This table lists the surface energy and work function of 13 films with (001) faces, calculated with PBEsol in Quantum ESPRESSO.

| crystal | crystal structure | film | surface energy (J/m²) | work function (eV) |
|---|---|---|---|---|
| Al2Co(001) | I4/mmm | 16.6 Å | 1.82 | 3.061 |
| HfTi4N5(001) | Immm | 15.1 Å | 2.97 | 3.122 |
| LaAl4Co(001) | Pmma | 13.8 Å | 1.26 | 3.197 |
| Ti2NbN3(001) | Immm | 4.5 Å | 2.90 | 3.451 |
| Hf3C2N(001) | Immm | 14.6 Å | 4.28 | 3.891 |
| Al12Mo(001) | Im-3 | 11.3 Å | 1.35 | 4.106 |
| HfMoSi(001) | Pnma | 4.1 Å | 2.70 | 4.395 |
| Fe4B3(001) | C2/c | 11.1 Å | 3.80 | 4.633 |
| CoPdSi2(001) | P2_1 | 4.6 Å | 1.20 | 4.796 |
| Fe2CoNi(001) | Cmcm | 8.1 Å | 2.36 | 4.910 |
| IrSi(001) | Pnma | 6.3 Å | 2.41 | 4.944 |
| IrO2(001) | rutile | 9.5 Å | 2.74 | 5.012 |
| SbO2(001) | C2/c | 9.2 Å | 1.24 | 5.320 |

The work function ranges from 3.061 eV for Al2Co(001) to 5.320 eV for SbO2(001). Within the present data, the work function gives little indication of the surface energy.